### Table of minimum direct gaps, crystals that contain tin

Calculated values (PBEsol, FLEUR MaX-R8.1) of the minimum direct gaps are tabulated for 18 crystals that contain tin. Geometries: relaxed earlier with PBE+D3(BJ). The mean atomic mass is not a calculated result. It follows from the formula.

| crystal | mean atomic mass (u) | minimum direct gap (eV) |
|---|---|---|
| PtSnSe2S2 (Pm) | 89 | 0.54 |
| SnPbP2 (R3m) | 97 | 0.65 |
| SnSe2 (CdI2 type) | 92 | 0.73 |
| SnSeS (P2_1/m) | 77 | 0.80 |
| CdSnO2 (I4mm) | 66 | 0.88 |
| HfSnSe3S (P3m1) | 94 | 0.88 |
| SnSeS (P2/m) | 77 | 0.88 |
| CdSnO2 (P4mm) | 66 | 1.08 |
| SnSeS (P3m1) | 77 | 1.13 |
| Pt2Sn2SeS7 (P3m1) | 78 | 1.18 |
| ZnSnO2 (I4mm) | 54 | 1.23 |
| SnS2 (P6_3mc) | 61 | 1.34 |
| ZnSnO2 (P4/nmm) | 54 | 1.45 |
| SnS2 (CdI2 type) | 61 | 1.60 |
| MgSnO2 (Imma) | 44 | 1.74 |
| ZnSnO2 (P4mm) | 54 | 1.76 |
| SnO (Pmn2_1) | 67 | 1.82 |
| MgSnO2 (I4mm) | 44 | 2.00 |

A tendency is seen for the minimum direct gap to be smaller in crystals whose mean atomic mass is higher. Against the tendency, the minimum direct gap of SnO is larger than that of ZnSnO2 (I4mm) (1.82 eV against 1.23 eV), although SnO has the higher mean atomic mass (67 u against 54 u). The tendency is also not followed by Pt2Sn2SeS7 when compared with CdSnO2 (I4mm). Although a higher mean atomic mass is recorded for Pt2Sn2SeS7 (78 u, against 66 u for CdSnO2 (I4mm)), its minimum direct gap of 1.18 eV is larger than that of CdSnO2 (I4mm), which is 0.88 eV. A clear difference in the minimum direct gap (0.88 eV against 1.82 eV) is found between CdSnO2 (I4mm) and SnO, despite almost equal mean atomic masses (66 u against 67 u). A mean minimum direct gap of 0.88 eV is found for the 7 crystals that contain selenium, against 1.41 eV for the rest. MgSnO2 (I4mm) has the largest minimum direct gap (2.00 eV) and PtSnSe2S2 the smallest minimum direct gap (0.54 eV). Calculations like these leave open whether all of the crystals can be made, and some of them exist only on paper.